The table lists the maximum zone-centre phonon frequency without LO shift, mean nearest-neighbour distance and formation energy of 16 crystals that contain tin, calculated with SevenNet-0 in SevenNet.

<table>
<tr><th>crystal</th><th>structure</th><th>max. phonon at Γ, no LO shift (cm⁻¹)</th><th>mean nearest-neighbour distance (Å)</th><th>formation energy (eV/atom)</th></tr>
<tr><td>Sn3Bi</td><td>I-42d</td><td>103</td><td>3.113</td><td>0.013</td></tr>
<tr><td>TiSnSe4</td><td>Imma</td><td>241</td><td>2.605</td><td>−0.769</td></tr>
<tr><td>K2SnPbF6</td><td>P4/mmm</td><td>362</td><td>2.560</td><td>−2.421</td></tr>
<tr><td>Si2Ge3Sn</td><td>I-4m2</td><td>334</td><td>2.470</td><td>0.026</td></tr>
<tr><td>Si10GeSn</td><td>Cm</td><td>412</td><td>2.383</td><td>0.035</td></tr>
<tr><td>Ba3TaSn2O9</td><td>P4/mmm</td><td>532</td><td>2.243</td><td>−2.494</td></tr>
<tr><td>Zr3SnPb2O9</td><td>P-3m1</td><td>807</td><td>2.219</td><td>−2.378</td></tr>
<tr><td>Hf3SnPb2O9</td><td>P-3m1</td><td>818</td><td>2.214</td><td>−2.544</td></tr>
<tr><td>KLaSn2O6</td><td>I-42m</td><td>706</td><td>2.193</td><td>−2.122</td></tr>
<tr><td>TaInSn2O6</td><td>Fm-3m</td><td>838</td><td>2.189</td><td>−1.739</td></tr>
<tr><td>NbInSn2O6</td><td>P4/mmm</td><td>710</td><td>2.176</td><td>−1.605</td></tr>
<tr><td>ZrTiSn2O6</td><td>Fm-3m</td><td>826</td><td>2.164</td><td>−2.254</td></tr>
<tr><td>Ti3SnPb2O9</td><td>P-3m1</td><td>758</td><td>2.141</td><td>−2.290</td></tr>
<tr><td>CuSn2O3</td><td>Cmm2</td><td>484</td><td>2.047</td><td>−1.054</td></tr>
<tr><td>SiSnC2</td><td>P-4m2</td><td>744</td><td>2.007</td><td>0.307</td></tr>
<tr><td>CdSi2SnO7</td><td>C2</td><td>1028</td><td>1.732</td><td>−2.208</td></tr>
</table>

Among these crystals, the maximum zone-centre phonon frequency without LO shift is highest for CdSi2SnO7 (1028 cm⁻¹) and lowest for Sn3Bi (103 cm⁻¹). Crystals with a higher maximum zone-centre phonon frequency without LO shift mostly have a smaller mean nearest-neighbour distance. An exception is Zr3SnPb2O9, whose maximum zone-centre phonon frequency without LO shift of 807 cm⁻¹ is higher than that of CuSn2O3 (484 cm⁻¹), while its mean nearest-neighbour distance, 2.219 Å, is larger than that of CuSn2O3, 2.047 Å. Likewise, TaInSn2O6 has a higher maximum zone-centre phonon frequency without LO shift than SiSnC2 (838 cm⁻¹ and 744 cm⁻¹), while its mean nearest-neighbour distance is larger, with 2.189 Å compared with 2.007 Å. For the 10 crystals that contain oxygen, the mean maximum zone-centre phonon frequency without LO shift comes to 751 cm⁻¹. The remaining crystals have a mean of 366 cm⁻¹. Each step down the group in the series Ti3SnPb2O9 758 cm⁻¹, Zr3SnPb2O9 807 cm⁻¹, Hf3SnPb2O9 818 cm⁻¹ leads to a higher maximum zone-centre phonon frequency without LO shift.